## The electron affinity, band gap, ionisation energy and surface energy of films that contain phosphorus

This table collects calculated electron affinity, band gap, ionisation energy and surface energy for 7 films that contain phosphorus. The calculations were carried out in CP2K 2026.2 with PBE+D3(BJ).

| crystal | crystal structure | film | electron affinity (eV) | band gap (eV) | ionisation energy (eV) | surface energy (J/m²) |
|---|---|---|---|---|---|---|
| Al2AsP(11-20) | R3m | 3.9 Å | 3.72 | 2.061 | 5.78 | 0.9 |
| Al2GaB3P3N3(10-10) | P31m | 4.8 Å | 4.01 | 1.575 | 5.59 | 1.8 |
| Al2GaAs2P(010) | Imm2 | 12.0 Å | 4.17 | 1.170 | 5.34 | 1.0 |
| InP(110) | zinc blende | 12.6 Å | 4.23 | 1.055 | 5.29 | 0.8 |
| In5SbAs2P2(100) | Imm2 | 8.7 Å | 3.89 | 0.969 | 4.86 | 0.6 |
| AlGa2In3As3P3(10-10) | P31m | 12.3 Å | 3.79 | 1.066 | 4.85 | 0.6 |
| CaCd2P2(11-20) | P-3m1 | 8.6 Å | 3.61 | 0.694 | 4.31 | 1.0 |

- Of the crystals in the table, Al2AsP(11-20) has the highest ionisation energy (5.78 eV) and CaCd2P2(11-20) has the lowest ionisation energy (4.31 eV).
- The data suggest that the band gap tends to increase with the ionisation energy, even if not every crystal follows this.
- One exception concerns InP(110) and AlGa2In3As3P3(10-10). The ionisation energy is higher for InP(110) (5.29 eV) than for AlGa2In3As3P3(10-10) (4.85 eV), while the band gap of InP(110), at 1.055 eV, is smaller than that of AlGa2In3As3P3(10-10), at 1.066 eV.
- For the 4 crystals that contain aluminium, the average ionisation energy comes to 5.39 eV, against 4.82 eV for the remaining crystals.